## Crystals that contain hafnium, density and band gap

Listed below are density and band gap of 12 crystals that contain hafnium. All values were calculated with optB88-vdW using SIESTA.

| crystal | density (g/cm³) | band gap (eV) |
|---|---|---|
| HfO2 (P2_12_12) | 10.6 | 3.65 |
| HfTa2WO8 (P-1) | 9.8 | 0.00 |
| ZrHf3O8 (P-4m2) | 9.2 | 4.22 |
| HfTa3Si8 (Amm2) | 8.3 | 0.00 |
| HfTiSiGe (P2_1/m) | 8.0 | 0.00 |
| HfTe2 (Pa-3) | 8.0 | 0.00 |
| CaHfTa2O8 (P2) | 7.8 | 4.04 |
| HfTiO4 (P-4m2) | 7.6 | 2.34 |
| HfBrN (Pmmn) | 7.1 | 2.06 |
| Ba3HfTi2O9 (P-3m1) | 6.8 | 2.11 |
| Hf2TiGeO8 (P2) | 6.5 | 3.04 |
| HfTiO4 (I-4m2) | 6.2 | 2.17 |

Knowing the band gap of a crystal here says little about its density. Mean density: 7.0 g/cm³ for the 5 crystals that contain titanium, 8.7 g/cm³ for the others. At the ends of the density range stand HfTiO4 (I-4m2), with 6.2 g/cm³, and HfO2, with 10.6 g/cm³.